Calculated densities of states near the Fermi level of crystals that contain bromine

Listed here are the densities of states near the Fermi level of 12 crystals that contain bromine, as obtained from PBEsol calculations run in FLEUR. Unlike the other columns, the mean atomic mass is taken from the formula, not from the calculations.

| crystal | DOS within 0.2 eV of the Fermi level (states/eV per atom) | mean atomic mass (u) |
|---|---|---|
| Ni2AsBr (P-6m2) | 0.7 | 68.1 |
| FeBiBr (Pmn2_1) | 0.7 | 114.9 |
| Ga2PBr (P4/mmm) | 0.3 | 62.6 |
| PrBi2BrO4 (P4/mmm) | 1.1 | 87.8 |
| CrCoBr4 (Cmmm) | 0.8 | 71.8 |
| K2Br3 (R-3c) | 1.0 | 63.6 |
| Y3Si2Br (P-3m1) | 0.3 | 67.1 |
| HfBr2 (fluorite) | 1.5 | 112.8 |
| RbAu3IBrCl2 (P4/mmm) | 0.3 | 119.3 |
| Tl2PBr (P4/mmm) | 0.4 | 129.9 |
| Al2PBr (P4/mmm) | 0.4 | 41.2 |
| Sc2PBr (P4/mmm) | 1.2 | 50.2 |

Knowing the density of states near the Fermi level of a crystal in this table tells little about its mean atomic mass.